The following table gives calculated values of change in volume per atom and distance to the site's neighbours for 9 point defects in crystals that contain mercury. All calculations used PBE+D3 and were run in CP2K 2026.2.

| crystal | crystal structure | defect | change in volume (%) | mean distance to neighbours (Å) |
|---|---|---|---|---|
| CdHgTeSe | R3m | In-doped, cell of 28 atoms | 0.97 | 2.768 |
| K4HgP2 | R-3m | Ba-doped, cell of 28 atoms | 0.06 | 3.677 |
| Ag5Hg | P3m1 | 10% Au | 0.01 | 2.911 |
| HgCdTe2 | R3m | Al-doped, cell of 28 atoms | -0.63 | 2.662 |
| CdHgI4 | P-4m2 | 6.25% Te | -1.11 | 2.784 |
| Cd5HgTe3S3 | P3m1 | P-doped, cell of 36 atoms | -2.08 | 2.499 |
| Cd3Hg2Te5 | I-4m2 | 10% As | -2.50 | 2.603 |
| HgS | P3_221 | In-doped, cell of 24 atoms | -2.58 | 2.600 |
| Cd2HgTe2Se | P3m1 | 25% As | -4.13 | 2.631 |

At one end of the distance to the site's neighbours range stands Ba-doped K4HgP2 with 3.677 Å. At the other end stands P-doped Cd5HgTe3S3 with 2.499 Å. A larger distance to the site's neighbours mostly goes with a larger change in volume per atom in this table. Compare Cd2HgTe2Se with 25% As and P-doped Cd5HgTe3S3: the distance to the site's neighbours is 2.631 Å for Cd2HgTe2Se with 25% As and 2.499 Å for P-doped Cd5HgTe3S3, so Cd2HgTe2Se with 25% As has the larger distance to the site's neighbours. Its change in volume per atom, however, is smaller: -4.13 % against -2.08 %. Al-doped HgCdTe2 and Cd2HgTe2Se with 25% As have nearly the same distance to the site's neighbours, 2.662 Å and 2.631 Å, but clearly different changes in volume per atom: -0.63 % and -4.13 %. The 6 crystals that contain cadmium have a mean distance to the site's neighbours of 2.658 Å. The others have a mean of 3.063 Å.